Crystals that contain copper and their calculated heat capacity at 300 K and longitudinal speed of sound

The heat capacity at 300 K and longitudinal speed of sound of 9 crystals that contain copper are listed in the table below. All values were calculated at the r2SCAN level with VASP.

| crystal | isobaric heat capacity at 300 K (J/(K·mol of atoms)) | longitudinal speed of sound (km/s) |
|---|---|---|
| Sr2CuO3 (Immm) | 21.95 | 5.89 |
| GaCuSe2 (I-42d) | 23.82 | 4.53 |
| Al2Cu (I4/mcm) | 23.50 | 6.18 |
| Ca2CuO3 (Immm) | 21.15 | 7.20 |
| Cu2HgSiTe4 (I-42m) | 24.05 | 3.65 |
| Cu2HgSiSe4 (I-42m) | 23.61 | 4.04 |
| Cu3PSe4 (P-43m) | 24.05 | 4.42 |
| InCu3 (Cu3Au type) | 25.22 | 4.48 |
| InCuSe2 (I-42d) | 24.08 | 4.04 |

A higher heat capacity at 300 K is generally accompanied by a lower longitudinal speed of sound, although the trend is not strict. An exception is found for InCu3 and Cu2HgSiTe4. The heat capacity at 300 K of InCu3 is higher (25.22 J/(K·mol of atoms) against 24.05 J/(K·mol of atoms)), yet its longitudinal speed of sound is higher (4.48 km/s against 3.65 km/s).